### Computed values of maximum shift of a host atom and maximum gap near the Fermi level for point defects in crystals that contain nitrogen

The following table gives the calculated maximum shift of a host atom and maximum gap near the Fermi level of 19 point defects in crystals that contain nitrogen. The calculations were carried out with PBE in the unnamed code.

<table>
<tr><th>crystal</th><th>crystal structure</th><th>defect</th><th>max. shift of a host atom (Å)</th><th>max. gap near the Fermi level (eV)</th></tr>
<tr><td>Y2Sc3N5</td><td>I4/mmm</td><td>Sc vacancy (site 2 of 2), cell of 49 atoms</td><td>0.29</td><td>0.31</td></tr>
<tr><td>InAlN2</td><td>Cm</td><td>In vacancy (site 3 of 3), cell of 35 atoms</td><td>0.23</td><td>0.34</td></tr>
<tr><td>GaInN2</td><td>R3m</td><td>In vacancy, cell of 27 atoms</td><td>0.22</td><td>0.37</td></tr>
<tr><td>Al3Ga2InN6</td><td>P3m1</td><td>Al interstitial, cell of 49 atoms</td><td>0.33</td><td>0.56</td></tr>
<tr><td>YSc3AlN5</td><td>R3m</td><td>N vacancy (site 5 of 5), cell of 29 atoms</td><td>0.11</td><td>0.66</td></tr>
<tr><td>Si3Ge3N8</td><td>Imm2</td><td>N vacancy (site 1 of 4), cell of 27 atoms</td><td>0.16</td><td>0.72</td></tr>
<tr><td>InN</td><td>wurtzite</td><td>N vacancy, cell of 35 atoms</td><td>0.04</td><td>0.81</td></tr>
<tr><td>Sc7InN8</td><td>C2/m</td><td>Sc vacancy (site 4 of 4), cell of 31 atoms</td><td>0.14</td><td>0.88</td></tr>
<tr><td>AlGaIn2N4</td><td>Pm</td><td>Al-on-Ga antisite, cell of 32 atoms</td><td>0.06</td><td>0.91</td></tr>
<tr><td>AlIn2N3</td><td>Cmc2_1</td><td>N vacancy (next to 2 Al and 2 In), cell of 23 atoms</td><td>0.22</td><td>0.96</td></tr>
<tr><td>YAlGa4N6</td><td>Cm</td><td>Al interstitial, cell of 37 atoms</td><td>0.43</td><td>1.12</td></tr>
<tr><td>Al2Ga3InN6</td><td>Cm</td><td>Ga vacancy (site 3 of 3), cell of 35 atoms</td><td>0.31</td><td>1.22</td></tr>
<tr><td>Y2AlGa2InN6</td><td>P1</td><td>N vacancy (site 6 of 6), cell of 35 atoms</td><td>0.28</td><td>1.32</td></tr>
<tr><td>Al2InN3</td><td>Cmc2_1</td><td>In vacancy, cell of 47 atoms</td><td>0.21</td><td>1.34</td></tr>
<tr><td>Sc2GaInN4</td><td>P3m1</td><td>Ga-on-In antisite, cell of 32 atoms</td><td>0.16</td><td>1.42</td></tr>
<tr><td>Si5GeN8</td><td>Pm</td><td>N vacancy (site 3 of 8), cell of 41 atoms</td><td>0.22</td><td>1.50</td></tr>
<tr><td>TaNbAl2N4O2</td><td>P1</td><td>N vacancy (site 4 of 4), cell of 29 atoms</td><td>0.16</td><td>1.53</td></tr>
<tr><td>Sc3Al2GaN6</td><td>R3</td><td>Sc vacancy, cell of 23 atoms</td><td>0.19</td><td>1.56</td></tr>
<tr><td>AlGa2N3</td><td>Cm</td><td>Cu interstitial, cell of 37 atoms</td><td>0.16</td><td>2.05</td></tr>
</table>

Among the crystals listed, the Cu interstitial in AlGa2N3 has the largest maximum gap near the Fermi level, at 2.05 eV, whereas the smallest maximum gap near the Fermi level, 0.31 eV, belongs to the Sc vacancy in Y2Sc3N5. The maximum gap near the Fermi level and the maximum shift of a host atom do not appear to be related in any clear way for the crystals listed here.